The table below gives the maximum atomic spin moments of 16 crystals of three elements, as calculated with LDA+U in GPAW 26.7.0. The calculations were done on structures that had previously been relaxed with PBEsol. Unlike the other columns, the mean atomic mass follows from the formula and not from the calculations.

```
crystal         structure  mean atomic mass (u)  max. spin moment of an atom (μB)
CuSiO3                R3c                 27.93                             0.569
TiInF4              P-43m                 39.78                             0.761
HfVO4               P-4m2                 48.90                             1.044
ZnNi2O4            I4_1/a                 35.25                             1.298
ZnNi2O4            spinel                 35.25                             1.311
AlNi2O4            spinel                 29.77                             1.571
MgNiF4               Cmmm                 26.50                             1.831
CdCoO3             P4/mmm                 43.87                             1.911
CdCoO3   cubic perovskite                 43.87                             2.013
MgCoO2             Pmc2_1                 28.81                             2.496
Na2MnF6             Fm-3m                 23.88                             2.893
Rb2MnF6             Fm-3m                 37.76                             2.899
MnInO3                 Cm                 43.55                             3.625
BiFeO3                R3m                 62.56                             4.155
Mn2SO              P2_1/m                 39.48                             4.300
MnFeF4               Cmmm                 31.13                             4.529
```

The maximum atomic spin moment is largest for MnFeF4 (4.529 μB) and smallest for CuSiO3 (0.569 μB). Within this table, the mean atomic mass gives no clear indication of the maximum atomic spin moment. CdCoO3 (cubic perovskite) and MnInO3 have nearly the same mean atomic mass (43.87 u and 43.55 u), but clearly different maximum atomic spin moments: 2.013 μB and 3.625 μB.